The table holds Grüneisen parameter and entropy at 298 K for 14 crystals of space group Pmmm. The values come from PET-OMAD-S calculations run in UPET.

```
crystal  Grüneisen parameter at 300 K  entropy at 298 K (J/(K·mol of atoms))
TiTaCu2                         2.109                                  34.48
TiTaW2                          1.776                                  35.33
HfTaB4                          1.758                                  15.40
TaNbW2                          1.726                                  34.86
TaW2Mo                          1.641                                  32.74
HfAlB4                          1.625                                  13.97
YZrB4                           1.425                                  13.47
MgScB4                          1.365                                  11.45
TiTaAl2                         1.327                                  26.14
TiSi3O8                         1.296                                  10.81
HfTiB4                          1.258                                  12.31
Si3GeO8                         1.150                                  10.08
MgTiB4                          1.098                                  10.44
ScHfB4                          1.008                                  13.18
```

Grüneisen parameter ranges from 1.008 for ScHfB4 to 2.109 for TiTaCu2. The tendency is clear but not strict: a higher entropy at 298 K usually means a larger Grüneisen parameter. ScHfB4 goes against this: its entropy at 298 K is higher than that of TiSi3O8 (13.18 J/(K·mol of atoms) against 10.81 J/(K·mol of atoms)), yet its Grüneisen parameter is smaller (1.008 against 1.296). Likewise, TaW2Mo and HfTaB4 do not follow the trend. Of the two, TaW2Mo has the higher entropy at 298 K (32.74 J/(K·mol of atoms) against 15.40 J/(K·mol of atoms)), while its Grüneisen parameter, 1.641, is smaller than the 1.758 of HfTaB4. Averaged over the 6 crystals that contain tantalum, the Grüneisen parameter is 1.723. For the remaining crystals it is 1.278.